The data set covers 14 lithium-doped crystals. Their change in volume per atom and substitution energy are computed values, from PBE calculations run in the unnamed plane-wave code.

| crystal | crystal structure | defect | change in volume (%) | substitution energy (eV) |
|---|---|---|---|---|
| ZnHg2Te3 | C2 | Li-doped, cell of 24 atoms | -4.0 | -0.767 |
| Cu3AuSn4 | C2/m | Li-doped, cell of 32 atoms | -0.8 | 0.178 |
| Na2O | antifluorite | Li-doped, cell of 48 atoms | -1.2 | -0.461 |
| AlNi | R-3m | Li-doped, cell of 32 atoms | 0.8 | 0.791 |
| Cu5Au2Pd | P4/mmm | Li-doped, cell of 32 atoms | -1.1 | -0.316 |
| Al3Ga2 | C2/m | Li-doped, cell of 30 atoms | -0.9 | -0.539 |
| AlCu | WC type | Li-doped, cell of 36 atoms | 0.3 | -0.114 |
| CuAsS | Pnma | Li-doped, cell of 24 atoms | 1.1 | -1.496 |
| Mg6InAg | P4/mmm | Li-doped, cell of 32 atoms | -0.6 | -0.266 |
| AuIrMo6 | Pm-3 | Li-doped, cell of 32 atoms | -1.3 | 0.189 |
| Mn2GaTlCo4 | R-3m | Li-doped, cell of 32 atoms | 0.0 | 0.567 |
| Mg2AgPd | P4/mmm | Li-doped, cell of 32 atoms | 0.1 | 0.178 |
| Ge2BiSb3Te8 | P1 | Li-doped, cell of 28 atoms | 0.9 | -1.206 |
| CoSi | CsCl type | Li-doped, cell of 32 atoms | 0.3 | 1.011 |

Of the crystals listed, Li-doped CuAsS has the lowest substitution energy (-1.496 eV) and Li-doped CoSi the highest (1.011 eV). The change in volume per atom of a crystal here gives little indication of its substitution energy. All defects are neutral, and their energies refer to atoms exchanged with the pure elements.